### Crystals that contain gallium compared by effective electron mass and mean nearest-neighbour distance

The table below lists the effective electron mass and mean nearest-neighbour distance of 11 crystals that contain gallium, calculated with PBE+D3(BJ) in CP2K.

```
crystal             electron mass (mₑ)  mean nearest-neighbour distance (Å)
AlGa3O6 (Cm)                     0.266                               1.8490
AlGaO3 (R3m)                     0.288                               1.8663
Ga2S3 (Cc)                       0.231                               2.2618
AlGa2P3 (P6_3mc)                 0.331                               2.3614
AlGaInP3 (Imm2)                  0.153                               2.3990
Al2GaAs3 (I-4m2)                 0.094                               2.4567
AlGa2As3 (C222)                  0.055                               2.4592
AlGa2As3 (P6_3mc)                0.049                               2.4608
GaSe (P6_3/mmc)                  0.104                               2.4650
GaAs (zinc blende)               0.020                               2.4685
GaAlSb2 (R3m)                    0.033                               2.6648
```

By and large, effective electron mass decreases as mean nearest-neighbour distance increases across these crystals. Against the tendency, AlGa2P3 shows a larger mean nearest-neighbour distance than AlGa3O6 (2.3614 Å vs. 1.8490 Å), while its effective electron mass is larger (0.331 mₑ vs. 0.266 mₑ).

The same break in the pattern appears for GaSe and AlGa2As3 (C222). GaSe's mean nearest-neighbour distance is larger, at 2.4650 Å against 2.4592 Å, whereas GaSe's effective electron mass is larger, at 0.104 mₑ against 0.055 mₑ. Mean nearest-neighbour distance ranges from 1.8490 Å for AlGa3O6 up to 2.6648 Å for GaAlSb2.